## Calculated minimum direct gaps of crystals that contain molybdenum

The table lists the minimum direct gaps of 8 crystals that contain molybdenum, as calculated with mTASK in VASP 6.6.1. Before the present calculations, all structures had been relaxed using r2SCAN. The mean atomic mass listed in the table is obtained from the formula alone.

```
crystal  structure  minimum direct gap (eV)  mean atomic mass (u)
MoPbO4      I4_1/a                     3.80                    61
SrMoO4      I4_1/a                     4.91                    41
MgMoN2    P6_3/mmc                     2.02                    37
CaMoN2    P6_3/mmc                     1.40                    41
ZnMoN2    P6_3/mmc                     1.94                    47
V2MoO8        Cmm2                     2.16                    30
CaMoO4      I4_1/a                     4.52                    33
BaMoO4      I4_1/a                     5.27                    50
```

The mean atomic mass shows no clear dependence on the minimum direct gap among these crystals. With 5.27 eV, the minimum direct gap of BaMoO4 is the largest in the table. That of CaMoN2, 1.40 eV, is the smallest.